Table of distance to the site's neighbours and change in volume per atom for point defects in crystals that contain iridium

The following table holds calculated distance to the site's neighbours and change in volume per atom for 7 point defects in crystals that contain iridium. The calculations used TPSS and were run in VASP 6.6.1.

| crystal | crystal structure | defect | mean distance to neighbours (Å) | change in volume (%) |
|---|---|---|---|---|
| IrRu3O8 | Pmmm | 6.25% N | 1.9244 | 0.1 |
| InIrBi | half-Heusler | Sb-doped, cell of 24 atoms | 2.7342 | −0.8 |
| Al3CuIr2Ru2 | I-4m2 | 16.7% Ge | 2.5715 | 0.1 |
| AlIr | CsCl type | 12.5% Ge | 2.6071 | 0.9 |
| V6CoIr | Pm-3 | Fe-doped, cell of 32 atoms | 2.6056 | 0.0 |
| PtIrSi2 | Pmn2_1 | Bi-doped, cell of 32 atoms | 2.7621 | 3.1 |
| Al4Co3Ir | P4/mmm | 16.7% Mn | 2.4554 | 0.5 |

No crystal here exceeds Bi-doped PtIrSi2 in change in volume per atom, and none falls below Sb-doped InIrBi. In this table, the distance to the site's neighbours and the change in volume per atom are not related in any clear way.